# Formation energy and lattice parameter c in crystals of space group P-42m, computed values

Here you find calculated formation energy and lattice parameter c for 13 crystals of space group P-42m. The method is PBEsol, and the program is SIESTA 5.4.2. Keep in mind that some of these crystals exist only on paper. Calculations like these cannot tell whether all of them can be made.

| crystal | formation energy (eV/atom) | c (Å) |
|---|---|---|
| Mg3Cd3Sb4 | 0.0165 | 6.5816 |
| Zr3HfO8 | -3.6071 | 5.1722 |
| Ga4SbAs2P | -0.2591 | 5.7582 |
| Mg3Cd3As4 | -0.1331 | 6.2089 |
| Y2GaInN4 | -1.0043 | 4.9194 |
| Mg3Cd3P4 | -0.1114 | 6.0449 |
| ZnCdHg2S4 | -0.5170 | 5.7355 |
| Al2GaInN4 | -0.9819 | 4.5569 |
| Zn2CdHgS4 | -0.6393 | 5.7088 |
| Si6SnPb | 0.2088 | 5.8226 |
| Al4SbAs2P | -0.3651 | 5.7766 |
| Si6GeSn | 0.0741 | 5.6317 |
| Ga4As2PN | -0.2567 | 5.3653 |

Si6SnPb has the highest formation energy in the table, with 0.2088 eV/atom. Zr3HfO8 has the lowest formation energy, with -3.6071 eV/atom. As a rule, a larger lattice parameter c comes with a higher formation energy. There may be exceptions. Not all crystals follow it. Al4SbAs2P has a larger lattice parameter c than Si6GeSn, 5.7766 Å versus 5.6317 Å. Its formation energy, however, is lower: -0.3651 eV/atom versus 0.0741 eV/atom. Going down a group gives this series: Mg3Cd3P4 -0.1114 eV/atom, Mg3Cd3As4 -0.1331 eV/atom, Mg3Cd3Sb4 0.0165 eV/atom. The formation energy shows no steady rise or fall.